### Computed maximum gap near the Fermi level and maximum atomic spin moment: point defects in crystals that contain silicon

For 9 point defects in crystals that contain silicon, maximum gap near the Fermi level and maximum atomic spin moment were calculated with r2SCAN in GPAW and are tabulated below. The geometries come from an earlier PBE relaxation.

```
crystal	crystal structure	defect	max. gap near the Fermi level (eV)	max. spin moment of an atom (μB)
Si3Ge	R3m	Ge vacancy, +1.5% biaxial strain in the (0001) plane, cell of 27 atoms	0.25	0.15
SiC	zinc blende	In-doped, cell of 54 atoms	1.39	0.05
Si3Ge3N8	Pm	12.5% C	1.49	0.24
Zn4SiSnO8	F-43m	Zn vacancy, cell of 27 atoms	1.79	0.14
HfSi2SnO8	I-4m2	25% B	2.66	0.15
Si2GeSnO8	Cmmm	Si vacancy, cell of 23 atoms	2.70	0.42
Si3N4	I-43d	Si vacancy, cell of 27 atoms	3.38	0.27
Si2GeO6	C2	16.7% H	3.46	0.22
SiO2	C2	Si vacancy (site 2 of 3), cell of 23 atoms	4.12	0.54
```

Of all entries, the Si vacancy in SiO2 has the largest maximum atomic spin moment, at 0.54 μB, and In-doped SiC the smallest, at 0.05 μB. Crystals whose maximum atomic spin moment is larger tend to have a larger maximum gap near the Fermi level as well. An exception: Si3Ge3N8 with 12.5% C has the larger maximum atomic spin moment (0.24 μB against 0.15 μB for HfSi2SnO8 with 25% B) but a smaller maximum gap near the Fermi level (1.49 eV against 2.66 eV).